# Maximum gap near the Fermi level and defect formation energy of point defects in crystals that contain sulfur

The table lists maximum gap near the Fermi level and defect formation energy for 10 point defects in crystals that contain sulfur. All values were calculated with PBEsol in GPAW.

| crystal | crystal structure | defect | max. gap near the Fermi level (eV) | defect formation energy (eV) |
|---|---|---|---|---|
| CrCuS2 | R3m | S-on-Cu antisite, +3% biaxial strain in the (0001) plane, cell of 28 atoms | 0.200 | 1.284 |
| SnS2 | – | Sn-on-S antisite, sheet, cell of 36 atoms | 0.322 | 2.029 |
| Mn2SeS | R-3m | Se vacancy, cell of 27 atoms | 0.475 | 2.679 |
| CrAgS2 | R3m | Ag vacancy, cell of 27 atoms | 0.523 | 0.191 |
| Au3PS3 | R3c | S-on-P antisite, cell of 28 atoms | 0.631 | 1.281 |
| Cd4SeS3 | P3m1 | S vacancy (site 3 of 3), cell of 31 atoms | 1.104 | 2.802 |
| NbCu3S4 | P-43m | Cu-on-Nb antisite, cell of 32 atoms | 1.135 | 4.788 |
| Zn2SeS | P-4m2 | S-on-Se antisite, cell of 32 atoms | 1.565 | -0.325 |
| LiHS | Ama2 | Li vacancy, cell of 47 atoms | 2.437 | 3.646 |
| Li2S | I4/mmm | Li vacancy, −1% biaxial strain in the (001) plane, cell of 47 atoms | 3.200 | 1.333 |

The highest defect formation energy belongs to the Cu-on-Nb antisite in NbCu3S4. The lowest belongs to the S-on-Se antisite in Zn2SeS. Knowing the defect formation energy of a crystal here says little about its maximum gap near the Fermi level.

The defect energies refer to the pure elements as the source and sink of atoms. The defects carry no charge.